## Crystals that contain arsenic: calculated Poisson's ratio and transverse speed of sound

The table lists the Poisson's ratio and transverse speed of sound of 12 crystals that contain arsenic, calculated with PET-OMat-S in UPET.

| crystal | structure | Poisson's ratio | transverse speed of sound (km/s) |
|---|---|---|---|
| Cs4Sb3AsP2 | Cm | 0.28 | 1.1 |
| GaIn2As2P | Immm | 0.33 | 2.0 |
| AlIn6As2N5 | R3m | 0.36 | 2.1 |
| GaIn3As2N2 | Fmm2 | 0.31 | 2.4 |
| In3AsP2 | Cc | 0.27 | 2.5 |
| AlIn5As3P3 | Cm | 0.27 | 2.5 |
| AlInAs2 | P-4m2 | 0.27 | 2.6 |
| AlGaInAs3 | Pm | 0.26 | 2.6 |
| AlFeAs2O6 | R3m | 0.34 | 2.7 |
| Ga5InAs2P4 | Cm | 0.24 | 3.0 |
| Al3SbAsP | Cm | 0.26 | 3.3 |
| Al3GaB2As6 | Cm | 0.24 | 3.4 |

Al3GaB2As6 shows the highest transverse speed of sound in the table, 3.4 km/s, while Cs4Sb3AsP2 shows the lowest, 1.1 km/s. The Poisson's ratio and the transverse speed of sound tend to run in opposite directions: a higher Poisson's ratio usually comes with a lower transverse speed of sound. The tendency fails for AlFeAs2O6 and In3AsP2. Although AlFeAs2O6 has the higher Poisson's ratio, 0.34 against 0.27, its transverse speed of sound of 2.7 km/s is higher than the 2.5 km/s of In3AsP2. The mean transverse speed of sound is 2.7 km/s for the 7 crystals that contain aluminium and 2.2 km/s for all others.